The table below holds the transverse speed of sound, volume per atom, elastic constant C12 and elastic constant C33 of 12 crystals of space group P4/mmm that contain oxygen, obtained from PET-MAD-S 1.6 calculations performed in UPET.

```
crystal    transverse speed of sound (km/s)  volume per atom (Å³)  C12 (GPa)  C33 (GPa)
Na2TiCrO6                               5.2                 10.62     100.67        346
Na2TiMoO6                               5.0                 11.46      81.33        353
CrWO6                                   4.8                 12.73      60.20        544
K2TaVO6                                 4.8                 11.89      83.34        392
K2TaSbO6                                4.5                 12.63      64.39        404
Na2TiWO6                                4.3                 11.51      76.23        342
K2TaBiO6                                4.0                 13.65      46.43        333
Ba2VInO6                                3.7                 13.60      98.08        235
Sr2LuVO6                                3.6                 13.12      68.68        324
Ba2InSbO6                               3.4                 14.46      77.24        215
Ni2SO                                   2.9                 10.85     141.18        299
VInPb2O6                                2.3                 13.03     118.77        264
```

- In most cases, the transverse speed of sound is higher where the elastic constant C33 is higher.
- Compared with Na2TiCrO6, K2TaSbO6 has a higher elastic constant C33, 404 GPa against 346 GPa, and nevertheless a lower transverse speed of sound, 4.5 km/s against 5.2 km/s.
- Likewise, Ni2SO combines a higher elastic constant C33 than Ba2VInO6 (299 GPa vs. 235 GPa) with a lower transverse speed of sound (2.9 km/s vs. 3.7 km/s).
- The elastic constant C33 spans from 215 GPa for Ba2InSbO6 to 544 GPa for CrWO6.
- The elastic constant C33 shows no steady trend as one element descends its group: Na2TiCrO6 346 GPa, Na2TiMoO6 353 GPa, Na2TiWO6 342 GPa.